Results for crystals of the CsCl type that contain zinc: lattice parameter a, elastic constant C11 and elastic constant C44

For 6 crystals of the CsCl type that contain zinc, the lattice parameter a, elastic constant C11 and elastic constant C44 were calculated with LDA using SIESTA. The results are collected in the following table. Unlike the other columns, the mean atomic mass is derived from the formula alone and not from the calculations.

```
crystal  a (Å)  C11 (GPa)  mean atomic mass (u)  C44 (GPa)
ZnIr      2.97        345                128.80      158.0
ZnRh      2.95        298                 84.14      140.8
ZnCo      2.79        268                 62.16      161.0
MnZn      2.89        185                 60.16      143.2
TiZn      3.05        162                 56.62      117.9
YZn       3.45         86                 77.14       49.1
```

The crystals ZnCo and YZn mark the two ends of the range in elastic constant C44, with 161.0 GPa and 49.1 GPa, respectively. The elastic constant C44 and the lattice parameter a show a broad tendency to run in opposite directions. Crystals with a higher elastic constant C44 mostly have a smaller lattice parameter a. The trend does not hold for all pairs. The elastic constant C44 of ZnIr is higher than that of ZnRh (158.0 GPa against 140.8 GPa), but its lattice parameter a is larger (2.97 Å against 2.95 Å).